## Films with (001) faces that contain tantalum: density of states near the Fermi level, surface energy and mean nearest-neighbour distance

The table below gives the calculated density of states near the Fermi level, surface energy and mean nearest-neighbour distance of 7 films with (001) faces that contain tantalum, obtained with PBEsol in GPAW 26.7.0.

| crystal | crystal structure | film | DOS within 0.2 eV of the Fermi level (states/eV per atom) | surface energy (J/m²) | mean nearest-neighbour distance (Å) |
|---|---|---|---|---|---|
| TiTa2C3(001) | I4/mmm | 13.2 Å | 0.3 | 1.608 | 2.1300 |
| Ta2V(001) | Fmmm | 13.3 Å | 1.3 | 2.492 | 2.6217 |
| Ta(001) | Pm-3n | 8.5 Å | 1.5 | 2.972 | 2.6286 |
| HfTa2Si4Ge2(001) | C222 | 20.1 Å | 0.4 | 2.695 | 2.6035 |
| Ta2NbC3(001) | Immm | 9.4 Å | 0.4 | 3.677 | 2.1616 |
| Ta3Si2Ge4(001) | C222 | 13.4 Å | 0.7 | 2.004 | 2.6128 |
| Ta2NbV2C5(001) | Immm | 15.3 Å | 0.5 | 3.788 | 2.1306 |

Crystals with a higher density of states near the Fermi level tend to have a larger mean nearest-neighbour distance as well. One exception is Ta2NbV2C5(001), whose density of states near the Fermi level of 0.5 states/eV per atom is higher than the 0.4 states/eV per atom of HfTa2Si4Ge2(001), whilst its mean nearest-neighbour distance, 2.1306 Å, is smaller than 2.6035 Å. Of these crystals, Ta(001) has the largest mean nearest-neighbour distance, at 2.6286 Å, whilst TiTa2C3(001) has the smallest mean nearest-neighbour distance, at 2.1300 Å.